**Table of maximum zone-centre phonon frequency without LO shift and mean nearest-neighbour distance: crystals of space group P4/mmm**

Calculated values of maximum zone-centre phonon frequency without LO shift and mean nearest-neighbour distance are given below for 12 crystals of space group P4/mmm. All calculations used rev-vdW-DF2 and were run in CP2K 2026.2.

| crystal | max. phonon at Γ, no LO shift (cm⁻¹) | mean nearest-neighbour distance (Å) |
|---|---|---|
| BaPd2Bi2 | 152.24 | 3.021 |
| BaPd2Sb2 | 174.71 | 2.939 |
| TiAl | 304.05 | 2.811 |
| CuAu | 204.13 | 2.727 |
| AlCoAg2 | 261.35 | 2.706 |
| HfTaGe2 | 249.46 | 2.667 |
| K2PdCl4 | 320.66 | 2.589 |
| ZrHfC2 | 591.96 | 2.336 |
| ZrHfN2 | 522.90 | 2.278 |
| ZrSiN2 | 509.32 | 2.245 |
| TiAlC2 | 602.03 | 2.150 |
| SiTeH2 | 1152.55 | 1.968 |

BaPd2Bi2 shows the largest mean nearest-neighbour distance in the table, at 3.021 Å, whilst SiTeH2 shows the smallest, at 1.968 Å. Crystals whose mean nearest-neighbour distance is larger mostly show a lower maximum zone-centre phonon frequency without LO shift. TiAl and HfTaGe2 are an exception: the mean nearest-neighbour distance of TiAl is larger (2.811 Å against 2.667 Å), but its maximum zone-centre phonon frequency without LO shift of 304.05 cm⁻¹ is higher than that of HfTaGe2 (249.46 cm⁻¹).